Crystals of space group P2/m that contain sulfur, calculated minimum optical phonon frequency, Young's modulus and lattice parameter a

UPET 0.3.1 calculations with PET-MAD-S 1.6+D3(BJ) gave the minimum optical phonon frequency, Young's modulus and lattice parameter a of the 8 crystals of space group P2/m that contain sulfur set out in the table.

```
crystal    min. optical phonon at Γ (cm⁻¹)  Young's modulus (GPa)   a (Å)
ZrSnS4                               61.37                     54  5.8918
ScAg2BiS4                            35.40                     55  6.6441
ScAg2SbS4                            34.24                     55  6.6194
GeSnS4                               89.50                     57  5.8815
TiPtS4                             -131.61                     61  5.6703
ScAg2AsS4                          -102.41                     61  6.5057
Hf3TiS8                              60.57                     62  5.8134
PtSnS4                              102.12                     72  5.4842
```

By and large, the Young's modulus falls as the lattice parameter a rises. Crystals whose lattice parameter a is larger tend to have a Young's modulus that is lower. Compare ScAg2BiS4 and ZrSnS4. Although ScAg2BiS4 has the larger lattice parameter a (6.6441 Å, with 5.8918 Å for ZrSnS4), its Young's modulus is higher, at 55 GPa against 54 GPa. For Young's modulus, the extremes are PtSnS4 at 72 GPa and ZrSnS4 at 54 GPa, the former being the highest and the latter the lowest in the set.

A minus sign on a phonon frequency in this table marks it as imaginary, and a structure with such a frequency is not stable in this form.